### Results for crystals that contain tin: formation energy and density of states near the Fermi level

The table below lists the formation energy and density of states near the Fermi level of 12 crystals that contain tin, which I calculated with LDA in GPAW.

| crystal | structure | formation energy (eV/atom) | DOS within 0.2 eV of the Fermi level (states/eV per atom) |
|---|---|---|---|
| Mn2Al2SnPb | P4mm | 0.0573 | 0.728 |
| Ni3Sn | Cu3Au type | −0.2433 | 0.654 |
| HfPt2Sn | Heusler | −0.7555 | 0.498 |
| YPt2Sn | Heusler | −0.9020 | 0.495 |
| Cd2AgSn | F-43m | 0.1359 | 0.490 |
| SnGeSiC | P3m1 | 0.2328 | 0.418 |
| AgAuSn2 | P-3m1 | −0.1455 | 0.347 |
| Mg2SnPBr3 | P4/mmm | −1.0184 | 0.147 |
| Mg2SnPI3 | P4/mmm | −0.7366 | 0.144 |
| PtSnS4 | P2/m | −0.3386 | 0.138 |
| Ge2Sn | I4_1/amd | 0.0431 | 0.078 |
| Ge3Sn | R3m | 0.0437 | 0.063 |

Across these crystals, knowing the formation energy told little about the density of states near the Fermi level. Mn2Al2SnPb had the highest density of states near the Fermi level in the table (0.728 states/eV per atom), and Ge3Sn had the lowest density of states near the Fermi level (0.063 states/eV per atom).